### Ionisation energy, surface energy and mean nearest-neighbour distance of films with (010) faces

For 14 films with (010) faces we have calculated the ionisation energy, surface energy and mean nearest-neighbour distance with r2SCAN, using VASP, and the results are collected in the following table.

| crystal | crystal structure | film | ionisation energy (eV) | surface energy (J/m²) | mean nearest-neighbour distance (Å) |
|---|---|---|---|---|---|
| SnPb4S5(010) | Immm | 11.6 Å | 4.4 | 0.127 | 2.68 |
| PbSnS2(010) | Amm2 | 8.1 Å | 5.4 | 0.279 | 2.62 |
| BeCd4Te3Se2(010) | Cm | 6.5 Å | 5.7 | 0.316 | 2.53 |
| Zn5TeSeS3(010) | Imm2 | 7.9 Å | 5.4 | 0.413 | 2.34 |
| Ga2In2SbAs3(010) | Cm | 6.3 Å | 5.1 | 0.528 | 2.53 |
| Ga3Sb2As(010) | Imm2 | 12.7 Å | 4.8 | 0.561 | 2.52 |
| SrSO3(010) | P2_1/m | 5.3 Å | 6.1 | 0.615 | 1.72 |
| AlGa3As3P(010) | Cm | 4.0 Å | 5.7 | 0.625 | 2.35 |
| Al2InSb2As(010) | Cm | 6.6 Å | 5.1 | 0.631 | 2.56 |
| GaIn2P3(010) | Imm2 | 12.1 Å | 5.3 | 0.762 | 2.43 |
| YNbO4(010) | Imm2 | 6.6 Å | 7.0 | 0.764 | 1.93 |
| MgZnO2(010) | Pmc2_1 | 5.6 Å | 5.4 | 1.379 | 1.89 |
| HfGeO4(010) | Cmmm | 9.9 Å | 7.3 | 1.516 | 1.93 |
| HfO2(010) | Pca2_1 | 15.0 Å | 7.4 | 2.163 | 2.05 |

A higher surface energy mostly goes together with a smaller mean nearest-neighbour distance in this table, although some crystals depart from this. One departure from the rule is found in Al2InSb2As(010), whose surface energy of 0.631 J/m² is higher than the 0.413 J/m² of Zn5TeSeS3(010), while its mean nearest-neighbour distance of 2.56 Å is larger than the 2.34 Å of Zn5TeSeS3(010).